For 14 crystals that contain iodine we list here the effective hole mass and band gap, which were obtained from calculations with r2SCAN+D3(BJ), carried out in GPAW.

| crystal | hole mass (mₑ) | band gap (eV) |
|---|---|---|
| Au5HI4 (I4/mmm) | 0.4 | 0.31 |
| BiTeI (P6_3mc) | 0.8 | 1.48 |
| CsPbI3 (cubic perovskite) | 0.1 | 1.58 |
| SbSeI (Pnma) | 0.8 | 1.64 |
| CuI (zinc blende) | 0.5 | 1.70 |
| CuI (P4/nmm) | 0.6 | 2.06 |
| ZrI4 (P2/c) | 0.7 | 2.11 |
| BiSbI6 (P312) | 1.1 | 2.18 |
| MgZnI4 (P2/m) | 0.7 | 2.45 |
| PbI2 (CdI2 type) | 1.0 | 2.63 |
| PbI2 (P6_3mc) | 1.0 | 2.64 |
| BiI3 (R-3) | 1.2 | 2.74 |
| MgI2 (CdI2 type) | 0.8 | 4.17 |
| Be4I5Br3 (P1) | 3.0 | 4.74 |

Among these crystals the effective hole mass is largest for Be4I5Br3, at 3.0 mₑ, and smallest for CsPbI3, at 0.1 mₑ. Comparing the effective hole mass with the band gap, one finds that the two mostly rise together, a larger effective hole mass going with a larger band gap in most of the table. A departure from this tendency is seen for BiTeI and CuI (P4/nmm). Of the two, BiTeI has the larger effective hole mass, 0.8 mₑ compared with 0.6 mₑ, whereas its band gap, 1.48 eV, is smaller than the 2.06 eV of CuI (P4/nmm).